**Values of band gap, formation energy, lattice parameter b and volume per atom in crystals of space group P-1 that contain oxygen**

This entry gives the calculated band gap, formation energy, lattice parameter b and volume per atom for 7 crystals of space group P-1 that contain oxygen, obtained with PBE in SIESTA 5.4.2.

| crystal | band gap (eV) | formation energy (eV/atom) | b (Å) | volume per atom (Å³) |
|---|---|---|---|---|
| SiGe2SnO8 | 0.923 | -1.6504 | 5.3930 | 10.20 |
| ZrSiGeSnO8 | 1.738 | -2.1319 | 5.4637 | 10.91 |
| Zn2AsHO5 | 2.309 | -1.3451 | 5.8496 | 11.83 |
| Y2TaNbO8 | 2.282 | -3.1862 | 5.8229 | 13.37 |
| La4Sc3InO12 | 4.042 | -3.4248 | 5.8843 | 13.83 |
| La4ScIn3O12 | 3.127 | -2.8835 | 5.9947 | 14.39 |
| Ta4S5O5 | 0.000 | -1.6404 | 6.0090 | 23.90 |

The volume per atom and the lattice parameter b mostly rise together: a larger volume per atom usually comes with a larger lattice parameter b. Compared with Zn2AsHO5, Y2TaNbO8 has a larger volume per atom (13.37 Å³ against 11.83 Å³) and still a lattice parameter b that is smaller (5.8229 Å against 5.8496 Å). The volume per atom ranges from 10.20 Å³ for SiGe2SnO8 to 23.90 Å³ for Ta4S5O5.